Results for crystals of two elements: band gap, density and volume per atom

The calculations used PW91 as implemented in GPAW 26.7.0. They were carried out for 13 crystals of two elements. The table gives the resulting band gap, density and volume per atom. The volumes here come from PW91. They are usually slightly larger than measured, so the densities are slightly too low.

| crystal | band gap (eV) | density (g/cm³) | volume per atom (Å³) |
|---|---|---|---|
| K2Se (antifluorite) | 2.1 | 2.277 | 38.2 |
| AlP (zinc blende) | 1.6 | 2.306 | 20.9 |
| SiC (zinc blende) | 1.4 | 3.158 | 10.5 |
| AlN (zinc blende) | 3.3 | 3.182 | 10.7 |
| TiAl3 (I4/mmm) | 0.0 | 3.349 | 16.0 |
| CaF2 (Pnma) | 7.5 | 3.368 | 12.8 |
| AlAs (zinc blende) | 1.5 | 3.601 | 23.5 |
| SiGe (Pmma) | 0.3 | 3.797 | 22.0 |
| AlSb (zinc blende) | 1.3 | 4.125 | 29.9 |
| TiSi (Cmmm) | 0.0 | 4.305 | 14.6 |
| MnB2 (P6/mmm) | 0.0 | 5.574 | 7.6 |
| BiSe (rock salt) | 0.0 | 8.202 | 29.1 |
| PtIr (R-3m) | 0.0 | 21.327 | 15.1 |

The band gap decreases at every step of the series AlN 3.3 eV, AlP 1.6 eV, AlAs 1.5 eV, AlSb 1.3 eV. Only one element is replaced, each time by the next one down its group. The table shows a tendency. A higher density usually comes with a smaller band gap.

AlSb and TiAl3 go against this tendency. AlSb has the higher density, 4.125 g/cm³ against 3.349 g/cm³. Yet its band gap is larger, 1.3 eV against 0.0 eV. The density is almost equal for TiAl3 and CaF2, at 3.349 g/cm³ and 3.368 g/cm³. The band gap is not. It is 0.0 eV for TiAl3 and 7.5 eV for CaF2.